## Comparing band gap and effective hole mass in crystals that contain nitrogen

What the table holds is the band gap and effective hole mass of 9 crystals that contain nitrogen, and every value comes from a PBE calculation run in GPAW. For the structures, we used ones already relaxed with LDA, a separate method from the one used here.

| crystal | band gap (eV) | hole mass (mₑ) |
|---|---|---|
| AlGaIn4N6 (P3m1) | 0.37 | 0.18 |
| GaInN2 (P3m1) | 0.47 | 0.20 |
| AlGa2N3 (P3m1) | 2.61 | 0.49 |
| InBN2 (P3m1) | 0.87 | 0.40 |
| TiSiN2O (Cc) | 2.46 | 1.97 |
| ScAlInN3 (P3m1) | 1.72 | 0.71 |
| ScAl2InN4 (P3m1) | 1.66 | 0.84 |
| YScGaN3 (P3m1) | 0.76 | 0.65 |
| YGaBiN3 (P3m1) | 0.46 | 0.27 |

Of all the crystals here, TiSiN2O gives the largest effective hole mass, 1.97 mₑ, and AlGaIn4N6 the smallest effective hole mass, 0.18 mₑ. On the whole, band gap and effective hole mass go up together, in the sense that crystals whose band gap is larger mostly have a larger effective hole mass. One exception is AlGa2N3 against ScAl2InN4: AlGa2N3 has the larger band gap (2.61 eV against 1.66 eV), yet its effective hole mass is smaller, 0.49 mₑ against 0.84 mₑ. On average, the 5 crystals that contain gallium come to an effective hole mass of 0.36 mₑ, while the remaining crystals average 0.98 mₑ.